### Calculated volume per atom and minimum direct gap of crystals of space group P-4m2

The table lists the volume per atom and minimum direct gap of 9 crystals of space group P-4m2, calculated with PBE+D3 in GPAW.

```
crystal     volume per atom (Å³)  minimum direct gap (eV)
GaInN2                      13.7                     0.26
AlGa2InAs4                  24.6                     0.34
GaAlSb2                     29.5                     0.50
Cd2SeS                      26.6                     0.79
GaAlAs2                     23.3                     0.97
Zn2TeSe                     25.4                     1.00
SiPbC2                      13.9                     1.07
Al2AsP                      21.8                     1.45
CdHgI4                      41.5                     1.56
```

Within this set, knowing the minimum direct gap of a crystal says little about its volume per atom. CdHgI4 shows the largest volume per atom in the table, 41.5 Å³, while GaInN2 shows the smallest, 13.7 Å³.